The data cover 11 films with (11-20) faces. For each one the table gives the band gap, surface energy and electron affinity. We calculated them with PBEsol, using Quantum ESPRESSO.

```
crystal             crystal structure    film  band gap (eV)  surface energy (J/m²)  electron affinity (eV)
MgO(11-20)                   wurtzite   8.3 Å          3.096                    1.4                   2.572
Hg2AsI(11-20)                     R3m   4.5 Å          1.980                    0.1                   3.664
MgCd2O3(11-20)                   P3m1   3.4 Å          1.758                    0.8                   3.919
ZnCdSe2(11-20)                    R3m  10.3 Å          1.424                    0.3                   4.227
Al4C3(11-20)                     R-3m   6.7 Å          1.403                    1.9                   3.396
AlInTeC(11-20)                    R3m   3.9 Å          1.385                    0.6                   3.739
Ga2In2SbAs3(11-20)                R3m   4.2 Å          1.357                    0.5                   3.737
Mg3ZnS4(11-20)                   R-3m   9.1 Å          1.279                    0.9                   3.826
GaCuO2(11-20)                P6_3/mmc   7.4 Å          0.689                    1.1                   4.082
Ga2InAs2P(11-20)                 P3m1   6.1 Å          0.356                    0.7                   4.787
ZnSiN2(11-20)                    R-3m   7.1 Å          0.278                    2.3                   4.331
```

As a rule of thumb, a larger electron affinity comes with a smaller band gap in this table. Some crystals do not follow it. The trend does not hold for MgCd2O3(11-20) and Ga2In2SbAs3(11-20). Electron affinity: 3.919 eV for MgCd2O3(11-20), 3.737 eV for Ga2In2SbAs3(11-20). Band gap: 1.758 eV for MgCd2O3(11-20), 1.357 eV for Ga2In2SbAs3(11-20). So MgCd2O3(11-20) has the larger electron affinity, but its band gap is larger. MgO(11-20) has the largest band gap in the table, 3.096 eV. ZnSiN2(11-20) has the smallest band gap, 0.278 eV.